Crystals that contain nickel, calculated volume per atom, net spin moment per atom and formation energy

Table lists 10 crystals that contain nickel with volume per atom, net spin moment per atom and formation energy, calculated with PBE+U in VASP. Mean atomic mass is not a calculated result. It follows from the formula.

\begin{tabular}{lrrrrr}
\hline
crystal & structure & volume per atom (Å³) & mean atomic mass (u) & net moment per atom (μB) & formation energy (eV/atom) \\
\hline
GaTlNiF6 & P-31c & 13.7 & 49.6 & 0.00 & -2.438 \\
EuGa3Ni & Pm-3m & 18.4 & 84.0 & 0.47 & -0.356 \\
InNiAg2F7 & Imma & 14.8 & 47.5 & 0.00 & -2.125 \\
LiTl2NiF6 & Fm-3m & 13.3 & 58.8 & 0.00 & -2.300 \\
VIn2Ni3O8 & R-3m & 11.7 & 41.8 & 0.50 & -1.756 \\
SrMn2Ni2O8 & R-3 & 12.0 & 34.1 & 0.00 & -1.685 \\
K4Cr2NiO6 & C2/m & 18.1 & 31.9 & 0.00 & -1.642 \\
NaMnNiF6 & C2/c & 12.1 & 27.8 & 0.67 & -2.659 \\
GdAlGa2Ni2 & P6/mmm & 16.1 & 73.5 & 0.41 & -0.577 \\
Ca3NiIrO6 & R-3c & 12.3 & 42.5 & 0.09 & -2.345 \\
\hline
\end{tabular}

No clear relation between net spin moment per atom and volume per atom in this table.